### Calculated ionisation energy, electron affinity and minimum direct gap for films with (010) faces

Each row is one of 8 films with (010) faces. The columns give the ionisation energy, electron affinity and minimum direct gap. These are calculated values, obtained with rev-vdW-DF2 in CP2K 2026.2.

| crystal | crystal structure | film | ionisation energy (eV) | electron affinity (eV) | minimum direct gap (eV) |
|---|---|---|---|---|---|
| YSc3Al2In3N9(010) | – | 7 Å, Al at the surface | 4.90 | 4.20 | 0.88 |
| Si3Ge(010) | Imm2 | 6.4 Å, H-capped | 4.80 | 3.54 | 1.29 |
| YIn2N3(010) | Immm | 4.8 Å | 4.31 | 4.02 | 0.29 |
| Lu2YSc3In3N9(010) | – | 7 Å, Lu at the surface | 4.23 | 3.18 | 1.23 |
| YScInN3(010) | – | 7 Å, Y at the surface | 4.17 | 3.00 | 1.34 |
| YSc3Ga2In3N9(010) | – | 7 Å, Ga at the surface | 4.88 | 4.60 | 0.39 |
| Ru2Te3S(010) | – | 13 Å, S at the surface | 5.19 | 5.03 | 0.45 |
| Ru2Te3Se(010) | – | 13 Å, Se at the surface | 5.13 | 4.91 | 0.38 |

Among these crystals, the minimum direct gap of YScInN3(010) is largest, at 1.34 eV. The minimum direct gap of YIn2N3(010) is smallest, at 0.29 eV. As a rule of thumb, a larger electron affinity comes with a smaller minimum direct gap in this table. Some crystals do not follow it. Ru2Te3S(010) is an exception. Its electron affinity is larger than that of YIn2N3(010) (5.03 eV against 4.02 eV). Yet its minimum direct gap is larger: 0.45 eV against 0.29 eV.